The table below lists the density and lattice parameter a of 10 crystals of space group P3m1 that contain carbon, all calculated with PBE in VASP.

```
crystal      density (g/cm³)  a (Å)
GeSnCO                  5.69  3.722
Ga2CS                   4.59  3.507
TaWPC                  10.47  3.463
Ge2C                    5.64  3.435
NbGaC2                  5.62  3.410
Hf2Si6Ge3C5             5.69  3.266
VSiC2                   3.87  3.127
TiNbC                   6.22  3.087
TiTaC                   9.86  3.083
TiVC                    5.14  2.962
```

At the upper end of the range of lattice parameter a lies GeSnCO with 3.722 Å, and at the lower end TiVC with 2.962 Å. Comparing the lattice parameter a with the density across the table reveals no systematic trend.

With PBE, the calculated volumes tend to be slightly too large, which makes the densities slightly too low. Some of these crystals exist only on paper, and calculations of this kind cannot show whether all of them can be made.